# Results for crystals that contain gallium: Poisson's ratio, elastic constant C33 and elastic constant C11

Calculated quantities: Poisson's ratio, elastic constant C33 and elastic constant C11. Set: 15 crystals that contain gallium. Method: SevenNet-l3i5+D3(BJ). Program: SevenNet.

| crystal | Poisson's ratio | C33 (GPa) | C11 (GPa) |
|---|---|---|---|
| Sc4GaN5 (R-3m) | 0.2706 | 404.1 | 379.8 |
| AgGaS2 (I-42d) | 0.4022 | 71.9 | 87.5 |
| Al2GaInO6 (R3) | 0.2790 | 322.1 | 369.8 |
| Ga2InAs3 (P6_3mc) | 0.3073 | 104.3 | 90.2 |
| GaInSe2 (R3m) | 0.3124 | 37.0 | 67.8 |
| GaInTe2 (P-6m2) | 0.3249 | 31.3 | 54.9 |
| LuAlGa2S6 (R3) | 0.3572 | 128.3 | 139.3 |
| Ga2AsP (P-4m2) | 0.2924 | 104.7 | 125.3 |
| ScGaCu2O4 (P-3m1) | 0.3632 | 460.7 | 203.0 |
| ScGa2InO6 (R3) | 0.3172 | 220.6 | 303.1 |
| ScAl2GaN4 (P4mm) | 0.2447 | 372.0 | 440.2 |
| Ga3SbO6 (R3) | 0.3273 | 221.9 | 269.9 |
| GaInS2 (P-6m2) | 0.3381 | 50.6 | 75.2 |
| YGaIn4N6 (P3) | 0.3420 | 198.2 | 202.7 |
| MgScGaO4 (R3m) | 0.3229 | 234.9 | 239.7 |

On the whole, elastic constant C11 follows elastic constant C33. Entries with a higher elastic constant C33 mostly show a higher elastic constant C11. The tendency does not hold for ScGaCu2O4 compared with Al2GaInO6. Although the elastic constant C33 of ScGaCu2O4 is higher (460.7 GPa against 322.1 GPa), its elastic constant C11, 203.0 GPa, is lower than the 369.8 GPa of Al2GaInO6. The highest elastic constant C11 in the table belongs to ScAl2GaN4 (440.2 GPa), the lowest to GaInTe2 (54.9 GPa). Mean elastic constant C11: 340.9 GPa for the 3 crystals that contain nitrogen, 168.8 GPa for the remaining crystals.

These results do not establish that all listed crystals can be made, and some of them exist only on paper.